For 10 crystals of three elements, we calculated the mean nearest-neighbour distance, band gap and effective hole mass with PBE+D3 in CP2K, and the results are listed in the table.

```
crystal   structure  mean nearest-neighbour distance (Å)  band gap (eV)  hole mass (mₑ)
ZnGeN2       Pna2_1                                 1.92          1.730           0.455
AlInP2       Pmc2_1                                 2.42          1.547           0.313
Al4As3P         R3m                                 2.43          1.487           0.269
Sn4SeS7          Cm                                 2.62          0.943           0.766
Al4SbAs3       Amm2                                 2.50          0.836           0.221
ZnSn2O3      P2_1/m                                 2.13          0.805           0.834
K4HgAs2        R-3m                                 3.01          0.756           1.752
ZnSn3O4        Pmm2                                 2.14          0.734           0.713
B2PN          P-4m2                                 1.73          0.532           0.281
Sb2Te2S         R3m                                 2.93          0.414           0.200
```

The effective hole mass runs from 0.200 mₑ for Sb2Te2S up to 1.752 mₑ for K4HgAs2. For this set of crystals, band gap and effective hole mass appear to be unrelated.